### Data for films that contain oxygen: ionisation energy, electron affinity and band gap

The table lists the ionisation energy, electron affinity and band gap of 8 films that contain oxygen, calculated with HISS+SOC in the unnamed code. Before the calculations reported here, each structure was relaxed using HSE06.

```
crystal,crystal structure,film,ionisation energy (eV),electron affinity (eV),band gap (eV)
HfO2(010),Pnma,6.6 Å,9.697,2.29,7.4
ScZrTaO6(100),P4_2nm,7.2 Å,9.426,3.57,5.9
TaGaO4(010),P2/c,11.2 Å,9.415,3.70,5.7
BiVO4(100),I4_1/amd,7.3 Å,8.698,4.05,4.6
NbGaO4(001),P2/c,7.4 Å,8.467,3.42,5.0
Ca2PtO4(100),Pbam,8.6 Å,5.712,3.68,2.0
Ba3Lu2O6(101),I4/mmm,12.6 Å,5.421,0.98,4.4
Ba4P2O(110),Cmce,13.0 Å,2.715,1.20,1.5
```

No crystal in the table exceeds HfO2(010) in ionisation energy (9.697 eV), and none falls below Ba4P2O(110) (2.715 eV). The table shows a broad positive relation between band gap and ionisation energy: a larger band gap usually accompanies a higher ionisation energy. Counter to this, NbGaO4(001) combines a larger band gap than BiVO4(100) (5.0 eV against 4.6 eV) with a lower ionisation energy (8.467 eV against 8.698 eV).